Computed densities of states near the Fermi level for crystals of space group Pm

We ran r2SCAN calculations in GPAW for 9 crystals of space group Pm. The table shows the resulting densities of states near the Fermi level. The relaxed structures come from PBEsol. The mean atomic mass was not computed. It is taken from each formula.

```
crystal        DOS within 0.2 eV of the Fermi level (states/eV per atom)  mean atomic mass (u)
Ni4Si3Ge                                                           0.260                  49.0
Al6Cu3Pt                                                           0.246                  54.8
TiCoNi2Ge4                                                         0.477                  64.3
CoNi2PdGe4                                                         0.288                  71.7
CoNi2AuGe4                                                         0.312                  83.0
NiIrSiGe                                                           0.222                  87.9
NiPdPt2Si2Ge2                                                      0.275                  94.6
PdPt2RuSi2Ge2                                                      0.266                  99.9
NiPt3Si2Ge2                                                        0.257                 105.7
```

There is no clear trend between mean atomic mass and density of states near the Fermi level among these crystals. Of all crystals here, TiCoNi2Ge4 has the highest density of states near the Fermi level (0.477 states/eV per atom) and NiIrSiGe the lowest density of states near the Fermi level (0.222 states/eV per atom).